## Crystals that contain indium: effective electron mass, Young's modulus, elastic constant C44 and elastic constant C11

Below are effective electron mass, Young's modulus, elastic constant C44 and elastic constant C11 for 6 crystals that contain indium. Every value is a calculated result. The calculations used PBE and were run in VASP 6.6.1.

\begin{tabular}{lrrrrr}
\hline
crystal & structure & electron mass (mₑ) & Young's modulus (GPa) & C44 (GPa) & C11 (GPa) \\
\hline
ScInO3 & P6\_3/mmc & 0.29 & 155.33 & 62 & 246 \\
GaInCu2O4 & P-3m1 & 0.45 & 112.87 & 23 & 172 \\
Y2GaInN4 & P-42m & 0.21 & 98.67 & 41 & 151 \\
LiInO2 & R-3m & 0.32 & 105.71 & 27 & 224 \\
AlInCu2O4 & P-3m1 & 0.52 & 125.10 & 25 & 184 \\
AlInAs2 & P-4m2 & 0.04 & 80.30 & 41 & 107 \\
\hline
\end{tabular}

The effective electron mass ranges from 0.04 mₑ for AlInAs2 to 0.52 mₑ for AlInCu2O4. The data show an inverse tendency. A higher elastic constant C44 generally comes with a smaller effective electron mass. Compare ScInO3 with AlInAs2. The elastic constant C44 is 62 GPa for ScInO3 and 41 GPa for AlInAs2, so it is higher for ScInO3. The effective electron mass is 0.29 mₑ for ScInO3 and 0.04 mₑ for AlInAs2, which is larger for ScInO3.